For 10 films with (100) faces, the following table gives the ionisation energy and surface energy. These values come from calculations with r2SCAN, carried out in the unnamed code.

```
crystal          crystal structure    film  ionisation energy (eV)  surface energy (J/m²)
SrZrTiPbO6(100)                I-4   8.6 Å                     6.0                    1.2
KLaHf2O6(100)                I-42m   5.7 Å                     5.5                    1.1
MgZn4S5(100)                  Imm2   7.6 Å                     6.4                    0.6
LiInO2(100)               I4_1/amd   4.3 Å                     5.7                    0.9
Ag2S3(100)                    Fdd2  12.0 Å                     5.6                    0.5
SiC(100)                      C2/m  14.9 Å                     4.3                    1.4
Ag3PSe4(100)                Pmn2_1  11.8 Å                     5.4                    0.3
HfGeO4(100)                   Cmmm   9.9 Å                     8.0                    1.2
Sc3GaN4(100)                I4/mmm  11.2 Å                     4.0                    1.2
LaAgSO(100)                 P4/nmm   4.1 Å                     4.9                    0.8
```

Of all the crystals in the table, SiC(100) has the highest surface energy, at 1.4 J/m², whereas Ag3PSe4(100) has the lowest surface energy, at 0.3 J/m². The surface energy does not appear to follow the ionisation energy in any clear way for these crystals.